Calculated electron affinity, band gap, mean nearest-neighbour distance and ionisation energy for a set of films that contain tin

Calculations with PBE in VASP provided the electron affinity, band gap, mean nearest-neighbour distance and ionisation energy of the 9 films that contain tin collected in the following table.

```
crystal             crystal structure                     film  electron affinity (eV)  band gap (eV)  mean nearest-neighbour distance (Å)  ionisation energy (eV)
Ge2SnTe3(11-20)                     –  13 Å, Sn at the surface                     3.9           0.20                                2.880                   4.100
Na2ZnSnSb2(100)                     –   9 Å, Sn at the surface                     3.4           0.24                                2.936                   3.660
GeSnTeSe(11-20)                   R3m                    6.4 Å                     4.2           0.55                                2.665                   4.724
PtSnSe4(110)                     Imma                   10.9 Å                     5.1           0.40                                2.528                   5.514
Sn2Sb2Se5(010)                     Cm                    5.9 Å                     3.6           1.15                                2.656                   4.798
Sn2Pb3Se3S2(11-20)               R-3m                    8.6 Å                     3.5           1.04                                2.763                   4.568
SiSnC2(10-10)                  P6_3mc                    5.8 Å                     4.2           0.44                                1.894                   4.666
HfSnO4(100)                      C2/m                    5.3 Å                     4.5           1.52                                2.055                   6.001
CdSn2Te3(10-10)                 P-3m1                    3.9 Å                     4.2           0.36                                2.877                   4.552
```

As a rule, though with some deviations, the crystals whose electron affinity is larger are also those whose ionisation energy is higher. One deviation concerns CdSn2Te3(10-10) and Sn2Sb2Se5(010). The electron affinity is larger for CdSn2Te3(10-10), at 4.2 eV against 3.6 eV, but the ionisation energy of CdSn2Te3(10-10), 4.552 eV, is lower than that of Sn2Sb2Se5(010), 4.798 eV. A further exception is found for Ge2SnTe3(11-20) and Sn2Pb3Se3S2(11-20): Ge2SnTe3(11-20) has the larger electron affinity of the two (3.9 eV against 3.5 eV), yet its ionisation energy of 4.100 eV is lower than that of Sn2Pb3Se3S2(11-20) (4.568 eV).